Calculated gap between filled and empty levels and maximum atomic spin moment for copper-doped crystals

Calculated data: gap between filled and empty levels and maximum atomic spin moment of 7 copper-doped crystals. Method: HSE06. Program: VASP 6.6.1. Geometries were not relaxed here. They were taken from a relaxation with PBE.

```
crystal     crystal structure                      defect  gap between filled and empty levels (eV)  max. spin moment of an atom (μB)
ZnSb2O4              P4_2/mbc  Cu-doped, cell of 28 atoms                                       3.6                               0.7
MgZn5O6                    R3  Cu-doped, cell of 24 atoms                                       2.5                               0.8
CdAl2O4                spinel  Cu-doped, cell of 28 atoms                                       0.0                               0.6
CdHgS2                     Cm  Cu-doped, cell of 36 atoms                                       0.5                               0.4
MgZn5S6                    Cm  Cu-doped, cell of 36 atoms                                       0.9                               0.5
ZnCd2HgSe4                 Cm  Cu-doped, cell of 32 atoms                                       0.0                               0.2
Cd2SnO4                  Pbam  Cu-doped, cell of 28 atoms                                       1.9                               0.7
```

A larger gap between filled and empty levels mostly goes with a larger maximum atomic spin moment in this table. Cu-doped CdHgS2 goes against this: its gap between filled and empty levels is larger than that of Cu-doped CdAl2O4 (0.5 eV against 0.0 eV), yet its maximum atomic spin moment is smaller (0.4 μB against 0.6 μB).